Table of densities of states near the Fermi level for crystals of four elements

Listed below are 9 crystals of four elements with their densities of states near the Fermi level, as obtained from rSCAN calculations in VASP 6.6.1. The calculations used structures previously relaxed with PBE+D3(BJ). Unlike the other quantities, the mean atomic mass requires no calculation beyond the formula.

| crystal | structure | mean atomic mass (u) | DOS within 0.2 eV of the Fermi level (states/eV per atom) |
|---|---|---|---|
| WMoS2O2 | P-6m2 | 62.65 | 0.113 |
| GaCuSb2Te5 | P3m1 | 112.75 | 0.239 |
| VSBrCl | Imm2 | 49.59 | 0.250 |
| AlPd3Bi2Br2 | I-4m2 | 115.50 | 0.295 |
| AlPd3Bi2I2 | I-4m2 | 127.25 | 0.346 |
| InAuAsCl | P3m1 | 105.54 | 0.414 |
| HfPd2Te4Se2 | P3m1 | 117.74 | 0.446 |
| InAuAsBr | P3m1 | 116.65 | 0.451 |
| InAuAsI | P3m1 | 128.40 | 0.511 |

- The density of states near the Fermi level is highest for InAuAsI (0.511 states/eV per atom) and lowest for WMoS2O2 (0.113 states/eV per atom).
- Where the density of states near the Fermi level is higher, the mean atomic mass is mostly higher as well.
- An exception is InAuAsCl: its density of states near the Fermi level is higher than that of AlPd3Bi2Br2 (0.414 states/eV per atom against 0.295 states/eV per atom), but its mean atomic mass is lower (105.54 u against 115.50 u).
- Likewise, InAuAsBr has a higher density of states near the Fermi level than AlPd3Bi2I2 (0.451 states/eV per atom and 0.346 states/eV per atom), but a lower mean atomic mass (116.65 u and 127.25 u).